## Crystals that contain indium, computed mean nearest-neighbour distance and transverse speed of sound

For 15 crystals that contain indium, mean nearest-neighbour distance and transverse speed of sound were computed. The method was PBEsol, and the program was the unnamed code. The table shows the results.

| crystal | mean nearest-neighbour distance (Å) | transverse speed of sound (km/s) |
|---|---|---|
| K2AlInTe4 (I-42m) | 2.902 | 1.62 |
| InAlSb2 (P3m1) | 2.718 | 2.18 |
| In2AgBiSe2 (I-4m2) | 2.675 | 1.43 |
| InCuAuSb (P3m1) | 2.665 | 1.81 |
| InSe (Pnnm) | 2.644 | 1.74 |
| In2SbP (P3m1) | 2.621 | 2.10 |
| Al2In2SbAs3 (Pm) | 2.536 | 2.49 |
| Al3InSbAs3 (Cm) | 2.500 | 2.73 |
| Al3In3SbAs4P (Cm) | 2.480 | 2.58 |
| Al10GaInAs12 (Amm2) | 2.458 | 3.09 |
| Sc2GaIn2N5 (C2/m) | 2.196 | 4.19 |
| Al2InN3 (P-3m1) | 2.096 | 5.06 |
| ScInO3 (R-3) | 2.072 | 3.56 |
| GaInO3 (P6_3/mmc) | 1.991 | 3.38 |
| AlGa2InO6 (Cm) | 1.889 | 3.40 |

K2AlInTe4 has the largest mean nearest-neighbour distance in the table, 2.902 Å. The smallest mean nearest-neighbour distance belongs to AlGa2InO6, with 1.889 Å. Where the transverse speed of sound is higher, the mean nearest-neighbour distance is mostly smaller. InAlSb2 does not follow this. Its transverse speed of sound is higher than that of InSe, 2.18 km/s against 1.74 km/s. Yet its mean nearest-neighbour distance is larger: 2.718 Å against 2.644 Å. Sc2GaIn2N5 and GaInO3 form a further exception. Sc2GaIn2N5 has the higher transverse speed of sound (4.19 km/s, with 3.38 km/s for GaInO3). Its mean nearest-neighbour distance is nevertheless larger (2.196 Å, with 1.991 Å for GaInO3). The calculations say nothing about whether each crystal can be made. Some of them exist only on paper.